**Elastic constant C33 and shear modulus across crystals of space group R-3m that contain phosphorus**

I ran PET-OMat-S+D3(BJ) calculations in UPET 0.3.1 for 8 crystals of space group R-3m that contain phosphorus. The table gives their elastic constant C33 and shear modulus.

```
crystal     C33 (GPa)  shear modulus (GPa)
BP             400.72                155.6
BaNb2P2O11      96.36                 49.5
GaP            178.92                 48.1
AlP            168.00                 42.1
Mg2PI           75.87                 29.7
InP            132.62                 29.6
P2Se3           39.01                 20.8
Ba2PI           37.64                 14.5
```

The highest shear modulus belongs to BP, with 155.6 GPa. The lowest belongs to Ba2PI, with 14.5 GPa. Crystals with a higher shear modulus mostly have a higher elastic constant C33 as well. It is a tendency, not a strict rule. Against this, BaNb2P2O11 has a higher shear modulus than AlP (49.5 GPa against 42.1 GPa). Its elastic constant C33, 96.36 GPa, is lower than that of AlP, 168.00 GPa. Only one element changes along BP 155.6 GPa, AlP 42.1 GPa, GaP 48.1 GPa, InP 29.6 GPa, going down a group. The shear modulus doesn't rise or fall all the way.